### Longitudinal speed of sound, elastic constant C13, minimum optical phonon frequency and Debye temperature of crystals of space group R-3m from calculation

This table holds calculated values, not measured ones: the longitudinal speed of sound, elastic constant C13, minimum optical phonon frequency and Debye temperature of 8 crystals of space group R-3m, obtained with MACE-MPA-0 in MACE.

```json
[
  {"crystal": "CaZrSb2", "longitudinal speed of sound (km/s)": 4.108, "C13 (GPa)": 38.75, "min. optical phonon at Γ (cm⁻¹)": 110.2, "elastic Debye temperature (K)": 259.63},
  {"crystal": "Mn2CdFe4Sn", "longitudinal speed of sound (km/s)": 4.493, "C13 (GPa)": 58.61, "min. optical phonon at Γ (cm⁻¹)": 73.0, "elastic Debye temperature (K)": 301.46},
  {"crystal": "MgZn4O5", "longitudinal speed of sound (km/s)": 6.656, "C13 (GPa)": 111.09, "min. optical phonon at Γ (cm⁻¹)": 75.3, "elastic Debye temperature (K)": 525.26},
  {"crystal": "CsIBr2", "longitudinal speed of sound (km/s)": 1.989, "C13 (GPa)": 4.13, "min. optical phonon at Γ (cm⁻¹)": 47.1, "elastic Debye temperature (K)": 92.00},
  {"crystal": "Ta2Al3Cu", "longitudinal speed of sound (km/s)": 5.809, "C13 (GPa)": 105.00, "min. optical phonon at Γ (cm⁻¹)": 87.4, "elastic Debye temperature (K)": 443.09},
  {"crystal": "HfNb4C5", "longitudinal speed of sound (km/s)": 8.025, "C13 (GPa)": 219.27, "min. optical phonon at Γ (cm⁻¹)": 93.9, "elastic Debye temperature (K)": 667.18},
  {"crystal": "SnPb4Te3S2", "longitudinal speed of sound (km/s)": 3.081, "C13 (GPa)": 32.77, "min. optical phonon at Γ (cm⁻¹)": -59.9, "elastic Debye temperature (K)": 178.41},
  {"crystal": "KBiO2", "longitudinal speed of sound (km/s)": 4.199, "C13 (GPa)": 37.99, "min. optical phonon at Γ (cm⁻¹)": -75.0, "elastic Debye temperature (K)": 292.01}
]
```

On the whole, the Debye temperature is higher where the elastic constant C13 is higher, though not in every case. The tendency does not hold for CaZrSb2 and KBiO2. The elastic constant C13 of CaZrSb2 is 38.75 GPa and that of KBiO2 is 37.99 GPa, but the Debye temperature of CaZrSb2, 259.63 K, is lower than the 292.01 K of KBiO2.

I follow the usual convention here and write imaginary phonon frequencies as negative numbers. Any negative value in the table therefore marks a structure that is not stable in this form.